For 8 crystals of three elements, the maximum zone-centre phonon frequency without LO shift, Grüneisen parameter and heat capacity at 300 K were calculated with PET-OMAD-S using UPET, and the results are collected in the table below.

| crystal | structure | max. phonon at Γ, no LO shift (cm⁻¹) | Grüneisen parameter at 300 K | isobaric heat capacity at 300 K (J/(K·mol of atoms)) |
|---|---|---|---|---|
| Al2SbAs | R3m | 349.7 | 0.443 | 22.56 |
| CdGeAs2 | I-42d | 256.0 | 0.526 | 23.64 |
| ZnSiAs2 | I-42d | 388.2 | 0.661 | 22.57 |
| In3P2N | I-4m2 | 413.9 | 0.749 | 22.00 |
| AgInTe2 | I-42d | 165.7 | 1.088 | 24.58 |
| MgTiSe3 | R-3 | 299.9 | 1.459 | 24.06 |
| Ca2CuO3 | Immm | 650.2 | 1.657 | 21.36 |
| LiAg2Ge | Heusler | 328.4 | 2.392 | 24.70 |

At 650.2 cm⁻¹, the maximum zone-centre phonon frequency without LO shift of Ca2CuO3 exceeds that of every other entry, and at 165.7 cm⁻¹, the maximum zone-centre phonon frequency without LO shift of AgInTe2 is below all the rest. On balance, a higher maximum zone-centre phonon frequency without LO shift goes with a lower heat capacity at 300 K in this set. An exception is LiAg2Ge compared with CdGeAs2: although the maximum zone-centre phonon frequency without LO shift of LiAg2Ge is higher (328.4 cm⁻¹ against 256.0 cm⁻¹), its heat capacity at 300 K is higher (24.70 J/(K·mol of atoms) against 23.64 J/(K·mol of atoms)).